These 9 crystals of three elements are listed with their minimum direct gap and mean nearest-neighbour distance, which we calculated with r2SCAN in VASP. The formula alone gives the mean atomic mass. It does not depend on the calculations.

<table>
<tr><th>crystal</th><th>structure</th><th>mean atomic mass (u)</th><th>minimum direct gap (eV)</th><th>mean nearest-neighbour distance (Å)</th></tr>
<tr><td>Si3SnC4</td><td>Amm2</td><td>31.38</td><td>1.63</td><td>1.91</td></tr>
<tr><td>SrTiO3</td><td>R3m</td><td>36.70</td><td>2.69</td><td>2.09</td></tr>
<tr><td>AlInO3</td><td>R3m</td><td>37.96</td><td>3.14</td><td>1.94</td></tr>
<tr><td>TiSnS4</td><td>I-4</td><td>49.14</td><td>1.58</td><td>2.30</td></tr>
<tr><td>GaAl3As4</td><td>Cm</td><td>56.29</td><td>1.48</td><td>2.45</td></tr>
<tr><td>HfCdN2</td><td>I4_1/amd</td><td>79.73</td><td>2.10</td><td>2.21</td></tr>
<tr><td>Cd3Se2S</td><td>I-4m2</td><td>87.87</td><td>1.15</td><td>2.61</td></tr>
<tr><td>Zn6Te5S</td><td>P-4m2</td><td>88.53</td><td>1.65</td><td>2.58</td></tr>
<tr><td>La3Au3As4</td><td>I-43d</td><td>130.73</td><td>0.79</td><td>2.82</td></tr>
</table>

Crystals with a larger mean nearest-neighbour distance tend to have a higher mean atomic mass as well, though not in every case. SrTiO3 breaks this: its mean nearest-neighbour distance is larger than that of AlInO3, 2.09 Å against 1.94 Å, yet its mean atomic mass is lower, 36.70 u against 37.96 u. The largest mean nearest-neighbour distance belongs to La3Au3As4, at 2.82 Å, and the smallest mean nearest-neighbour distance to Si3SnC4, at 1.91 Å.